For 17 point defects in crystals that contain silicon I ran PBE calculations in Quantum ESPRESSO 7.5. The table gives the resulting gap between filled and empty levels and defect formation energy.

```
crystal     crystal structure                                                                       defect  gap between filled and empty levels (eV)  defect formation energy (eV)
Si5GeN8                    Pm                                   Si vacancy (site 3 of 5), cell of 27 atoms                                     0.000                        11.143
Ga2SiO5                  Pnma                                   Ga vacancy (6-fold site), cell of 31 atoms                                     0.000                         9.753
SiO2                   P6_322                                                 Si vacancy, cell of 35 atoms                                     0.168                         7.720
SiC                      P3m1                                   Si vacancy (site 4 of 5), cell of 39 atoms                                     0.381                         6.867
Zr2HfSiO8                Cmm2                                    O vacancy (site 2 of 4), cell of 23 atoms                                     0.214                         6.371
Zn2SiO4                 I-42d                                                 Zn vacancy, cell of 27 atoms                                     0.000                         6.136
Si4SnC5                 I-4m2                             Si-on-C antisite (site 1 of 3), cell of 50 atoms                                     0.978                         3.147
Si5Ge3                     Cm                                   Si vacancy (site 4 of 5), cell of 31 atoms                                     0.000                         2.929
Si3Ge5                  P-43m                                                 Si vacancy, cell of 31 atoms                                     0.000                         2.630
Hf2SiGeO8                 I-4                                             O interstitial, cell of 25 atoms                                     4.416                         2.516
SiGeO4                     Pc                                             H interstitial, cell of 25 atoms                                     0.000                         1.801
Si7Ge5                     Cm                                            Cu interstitial, cell of 25 atoms                                     0.000                         1.508
Si6SnPb                   R3m                                                 Pb vacancy, cell of 31 atoms                                     0.000                         1.111
HfNiSi                  I-4m2  Ni interstitial, −0.75% biaxial strain in the (001) plane, cell of 25 atoms                                     0.000                         0.702
BaSi2                    Pnma                                   Si vacancy (site 3 of 3), cell of 23 atoms                                     0.173                         0.552
Si5Sn                    P31m                                          Si-on-Sn antisite, cell of 36 atoms                                     0.340                         0.256
SiGe2Pb3C6               P31m                          C vacancy (next to 1 Ge and 3 Pb), cell of 35 atoms                                     0.027                        −1.266
```

Of all entries, the Si vacancy in Si5GeN8 has the highest defect formation energy (11.143 eV) and the C vacancy in SiGe2Pb3C6 the lowest (−1.266 eV). There is no obvious link between the gap between filled and empty levels and the defect formation energy in these data.

I treat the defects as neutral and take the pure elements as the source and sink of atoms.